### Computed maximum atomic spin moment and maximum gap near the Fermi level for a set of point defects in crystals that contain hafnium

The table below lists the maximum atomic spin moment and maximum gap near the Fermi level of 17 point defects in crystals that contain hafnium, all calculated with PBEsol in GPAW. Before these calculations, the structures had been relaxed with another method, PBE.

| crystal | crystal structure | defect | max. spin moment of an atom (μB) | max. gap near the Fermi level (eV) |
|---|---|---|---|---|
| Hf2SiGeO8 | I-4 | 12.5% N | 0.277 | 2.8 |
| Ba2ZrHfO6 | P4/mmm | P-doped, cell of 30 atoms | 0.251 | 1.7 |
| HfSiO4 | F-43m | B-doped, cell of 24 atoms | 0.123 | 4.6 |
| ZrHfSi2O8 | I-4m2 | Si vacancy (site 2 of 2), cell of 35 atoms | 0.507 | 3.7 |
| ZrHfGe2O8 | I-4 | Ga-doped, cell of 24 atoms | 0.070 | 3.9 |
| La2HfWO8 | Pc | La vacancy (site 2 of 2), cell of 23 atoms | 0.355 | 2.8 |
| HfS2 | – | S vacancy, sheet, cell of 35 atoms | 0.001 | 1.4 |
| HfGeO4 | I4_1/a | V-doped, cell of 24 atoms | 0.996 | 1.2 |
| Li2HfWO6 | R3 | Pt-doped, cell of 40 atoms | 0.722 | 0.6 |
| HfO2 | P2_1/c | Hf vacancy, cell of 23 atoms | 0.500 | 3.7 |
| Zr3HfO8 | I-42m | F interstitial, cell of 25 atoms | 0.314 | 2.5 |
| ZrHfO4 | P-4m2 | Hf vacancy, cell of 23 atoms | 0.411 | 3.1 |
| HfAl2CdO6 | P-3m1 | Ag-doped, cell of 40 atoms | 0.444 | 0.8 |
| HfTiO4 | Pmn2_1 | Hf vacancy, cell of 23 atoms | 0.601 | 2.4 |
| ZrHf2TiO8 | P-42m | N-doped, cell of 24 atoms | 0.180 | 2.8 |
| Ba2HfTiO6 | Amm2 | 8.33% N | 0.265 | 1.8 |
| Hf3Ge3N8 | R3 | C-doped, cell of 28 atoms | 0.256 | 0.7 |

The maximum gap near the Fermi level is largest for B-doped HfSiO4 (4.6 eV) and smallest for Pt-doped Li2HfWO6 (0.6 eV). We looked for a connection between maximum atomic spin moment and maximum gap near the Fermi level in these data but found none that is clear. The 3 crystals that contain silicon have a mean maximum gap near the Fermi level of 3.7 eV, while the rest average 2.1 eV.